Longitudinal speed of sound and minimum direct gap of crystals that contain scandium

This data set contains 6 crystals that contain scandium. For each, CP2K with rev-vdW-DF2 provides the calculated longitudinal speed of sound and minimum direct gap.

```json
[
  {"crystal": "Sc2AlN3", "structure": "P-3m1", "longitudinal speed of sound (km/s)": 9.9, "minimum direct gap (eV)": 1.84},
  {"crystal": "ScGaN2", "structure": "R-3m", "longitudinal speed of sound (km/s)": 7.7, "minimum direct gap (eV)": 2.68},
  {"crystal": "ScInN2", "structure": "P3m1", "longitudinal speed of sound (km/s)": 6.2, "minimum direct gap (eV)": 1.35},
  {"crystal": "ScNiSb", "structure": "half-Heusler", "longitudinal speed of sound (km/s)": 5.4, "minimum direct gap (eV)": 1.25},
  {"crystal": "ScPtSb", "structure": "half-Heusler", "longitudinal speed of sound (km/s)": 4.5, "minimum direct gap (eV)": 0.62},
  {"crystal": "ScAuSn", "structure": "half-Heusler", "longitudinal speed of sound (km/s)": 4.2, "minimum direct gap (eV)": 1.35}
]
```

ScAuSn shows the lowest longitudinal speed of sound (4.2 km/s), while Sc2AlN3 shows the highest (9.9 km/s). As a rule, though not without exceptions, the minimum direct gap is larger where the longitudinal speed of sound is higher. Compare ScNiSb with ScAuSn: ScNiSb has a higher longitudinal speed of sound (5.4 km/s against 4.2 km/s), and still its minimum direct gap is smaller (1.25 eV against 1.35 eV). The mean longitudinal speed of sound is 7.9 km/s among the 3 crystals that contain nitrogen and 4.7 km/s among the others.